**Calculated gap between filled and empty levels and substitution energy across gallium-doped crystals that contain phosphorus**

The table below collects the calculated gap between filled and empty levels and substitution energy of 6 gallium-doped crystals that contain phosphorus, obtained with PBE in VASP.

| crystal | crystal structure | defect | gap between filled and empty levels (eV) | substitution energy (eV) |
|---|---|---|---|---|
| Al5InP6 | Cm | Ga-doped, cell of 24 atoms | 1.7 | 0.5 |
| Al2AsP | R3m | Ga-doped, cell of 32 atoms | 1.3 | 0.3 |
| BP | wurtzite | Ga-doped, cell of 36 atoms | 1.1 | 1.9 |
| In4AsP3 | R3m | Ga-doped, cell of 32 atoms | 0.1 | −0.1 |
| Al2PN | P3m1 | Ga-doped, cell of 36 atoms | 0.0 | 1.2 |
| Zn2HgSn3P6 | P-4m2 | Ga-doped, cell of 24 atoms | 0.0 | 0.0 |

Here the substitution energy and the gap between filled and empty levels appear to vary independently of each other.

Defect energies refer to neutral defects, with atoms exchanged with the pure elements.